### Crystals that contain phosphorus and their minimum direct gap and effective hole mass

We calculated the minimum direct gap and effective hole mass of 6 crystals that contain phosphorus at the r2SCAN+rVV10 level with VASP 6.6.1. The values are listed in the table below. The atomic positions and cell parameters used were those obtained from a previous LDA relaxation. The mean atomic mass is fixed by the chemical formula and is therefore not a result of the calculations.

| crystal | structure | minimum direct gap (eV) | hole mass (mₑ) | mean atomic mass (u) |
|---|---|---|---|---|
| Al4AsP3 | Amm2 | 1.68 | 0.33 | 34 |
| Al3SbAsP | Imm2 | 1.54 | 0.27 | 51 |
| AlGa5AsP5 | Cm | 1.22 | 0.25 | 50 |
| B3SbAsP | Imm2 | 0.63 | 0.23 | 43 |
| In3AsP2 | P6_3mc | 0.86 | 0.17 | 80 |
| In4AsP3 | Amm2 | 0.94 | 0.15 | 78 |

The values of effective hole mass span the interval between 0.15 mₑ, for In4AsP3, and 0.33 mₑ, for Al4AsP3. Crystals with a larger minimum direct gap generally also have a larger effective hole mass, although the trend is not without exceptions. The trend does not hold for In4AsP3 and B3SbAsP. The minimum direct gap is larger for In4AsP3 (0.94 eV) than for B3SbAsP (0.63 eV), but the effective hole mass of In4AsP3, 0.15 mₑ, is smaller than the 0.23 mₑ of B3SbAsP. Of the crystals listed, 3 contain aluminium. Their effective hole mass averages 0.28 mₑ, whereas the remaining crystals average 0.18 mₑ.